Calculated minimum direct gap and density of crystals of three elements

Below we give the minimum direct gap and density for 10 crystals of three elements, as calculated with LAK in VASP. We derive the mean atomic mass from each formula, independently of the calculations.

| crystal | mean atomic mass (u) | minimum direct gap (eV) | density (g/cm³) |
|---|---|---|---|
| ZrAlAu (half-Heusler) | 105.06 | 0.90 | 8.2 |
| GaInN2 (P-4m2) | 53.14 | 0.82 | 6.4 |
| Ga3B2N5 (I-4m2) | 30.08 | 3.57 | 5.4 |
| BaTiTe3 (P3m1) | 113.60 | 0.58 | 5.3 |
| Cs3AuGe4 (Pmmn) | 110.78 | 1.24 | 4.8 |
| Sr3SbN (Pm-3m) | 79.73 | 0.53 | 4.6 |
| Mg3ZnO4 (Pm-3m) | 25.29 | 4.53 | 4.4 |
| AgNO3 (R-3c) | 33.97 | 2.22 | 4.2 |
| Si4SnC5 (R3m) | 29.11 | 3.20 | 4.2 |
| Li5TaS5 (C2/m) | 34.18 | 1.48 | 3.0 |

Mg3ZnO4 has the largest minimum direct gap in the table (4.53 eV), and Sr3SbN has the smallest minimum direct gap (0.53 eV). The mean atomic mass and the minimum direct gap run in opposite directions: where the mean atomic mass is higher, the minimum direct gap is usually smaller. The trend does not hold for Cs3AuGe4 and GaInN2. Although the mean atomic mass of Cs3AuGe4 is higher (110.78 u against 53.14 u), its minimum direct gap is larger (1.24 eV against 0.82 eV).